# A comparison of minimum direct gaps in crystals that contain silicon

Calculations with PW91 in Quantum ESPRESSO provided the minimum direct gaps of 9 crystals that contain silicon, which are presented in the following table. Structural relaxation was carried out beforehand with a different method, PBE. The mean atomic mass given in the table is not a calculated quantity. It follows directly from the chemical formula.

```
crystal	structure	minimum direct gap (eV)	mean atomic mass (u)
SiO2	P4_12_12	5.6	20.03
SiC	P3m1	2.3	20.05
TiSi2O6	C222	4.2	22.23
Si3Ge2C5	P3m1	3.2	28.96
Si5Ge	P3m1	1.3	35.51
Si2Ge3SnN8	Pm	2.0	36.06
Si3Sn2C5	P3m1	2.0	38.17
SiGe	P3m1	0.9	50.36
Si3Pb2C5	P3m1	0.3	55.87
```

Crystals with a higher mean atomic mass tend to have a smaller minimum direct gap, although the trend is not without exceptions. One departure from the trend concerns Si3Sn2C5 and Si5Ge. With 38.17 u against 35.51 u, Si3Sn2C5 has the higher mean atomic mass, but its minimum direct gap (2.0 eV) is larger than that of Si5Ge (1.3 eV). Moving down the group for the element that varies gives Si3Ge2C5 3.2 eV, Si3Sn2C5 2.0 eV, Si3Pb2C5 0.3 eV, with a decrease in minimum direct gap at every step. For SiO2 the mean atomic mass is 20.03 u, for SiC it is 20.05 u, practically the same. Their minimum direct gap, however, is 5.6 eV and 2.3 eV respectively.